Calculations with revPBE in FLEUR gave the minimum direct gaps shown here. The set covers 12 crystals that contain sulfur. The input structures had been relaxed with PBEsol first. The column of mean atomic mass needs no calculation. The formula fixes it.

```
crystal	mean atomic mass (u)	minimum direct gap (eV)
GeSnSeS (R3m)	75.6	0.2
Cd4Te2SeS (P3m1)	102.0	0.3
Pb2SeS (R-3m)	131.4	0.3
SnSeS (R3m)	76.6	0.7
BeCdSeS (P3m1)	58.1	1.2
In4TeSeS2 (Pm)	91.2	1.2
CdS (zinc blende)	72.2	1.3
LaSF (P4/nmm)	63.3	1.5
Ga4TeSeS2 (Pm)	68.7	1.6
MgCdSeS (R3m)	61.9	1.9
MgZn4Se2S3 (R3m)	54.0	1.9
Mg2SeS (P4/mmm)	39.9	2.4
```

In most cases, where the mean atomic mass is higher, the minimum direct gap is smaller. Not all pairs follow the trend. Ga4TeSeS2 has a higher mean atomic mass than BeCdSeS (68.7 u vs. 58.1 u). Its minimum direct gap is larger, though: 1.6 eV vs. 1.2 eV. Group 1: the 3 crystals that contain magnesium, mean minimum direct gap 2.1 eV. Group 2: all others, mean minimum direct gap 0.9 eV. The minimum direct gap is largest for Mg2SeS and smallest for GeSnSeS. The two values are 2.4 eV and 0.2 eV.